A computational survey of defect formation energy and outward shift of the neighbours in point defects in crystals that contain cobalt

For 14 point defects in crystals that contain cobalt, the defect formation energy and outward shift of the neighbours given below were computed with the unnamed plane-wave code at the r2SCAN level.

| crystal | crystal structure | defect | defect formation energy (eV) | mean outward shift of neighbours (Å) |
|---|---|---|---|---|
| YScCo4B4 | P4/mmm | Y-on-Co antisite, cell of 40 atoms | 5.48 | 0.36 |
| CoSbS | P2_13 | Sb-on-Co antisite, cell of 24 atoms | 3.15 | 0.28 |
| Al6CoNi3Ru2 | Cmmm | Al-on-Ni antisite (8-fold site), cell of 36 atoms | 1.44 | 0.11 |
| CoRuMo2 | P4/mmm | Ru-on-Co antisite, cell of 32 atoms | −0.27 | 0.03 |
| Ga5Fe3Co8 | R-3m | Fe vacancy (site 1 of 2), cell of 47 atoms | 3.16 | −0.01 |
| FeCo | P2_1/m | Co-on-Fe antisite, cell of 32 atoms | 0.33 | −0.01 |
| Mn3Co2Ni7 | P2/m | Ni vacancy (site 2 of 5), cell of 23 atoms | 1.98 | −0.01 |
| YIn5Co | P4/mmm | In-on-Y antisite, cell of 28 atoms | 3.39 | −0.01 |
| Co3Ni3P4 | Pmm2 | Ni vacancy (11-fold site), cell of 29 atoms | 1.18 | −0.01 |
| LiSc2Co | Heusler | Li-on-Sc antisite, cell of 32 atoms | 1.27 | −0.02 |
| Al6CoNiCu2 | P3m1 | Al vacancy (next to 6 Al, 4 Cu and 1 Ni), cell of 29 atoms | 2.49 | −0.03 |
| Co7RuSi8 | R3 | Co vacancy (site 2 of 3), cell of 31 atoms | 1.19 | −0.03 |
| Nb2Co9W | R3m | Nb vacancy (site 2 of 2), cell of 35 atoms | 2.21 | −0.12 |
| YGa5Co | P4/mmm | Y vacancy, cell of 27 atoms | 3.12 | −0.15 |

No consistent trend connects the outward shift of the neighbours with the defect formation energy in the present data. Among the crystals considered, the Y-on-Co antisite in YScCo4B4 has the largest outward shift of the neighbours (0.36 Å), while the Y vacancy in YGa5Co has the smallest (−0.15 Å). Defect energies are reported for neutral defects, with atoms exchanged against the pure elements.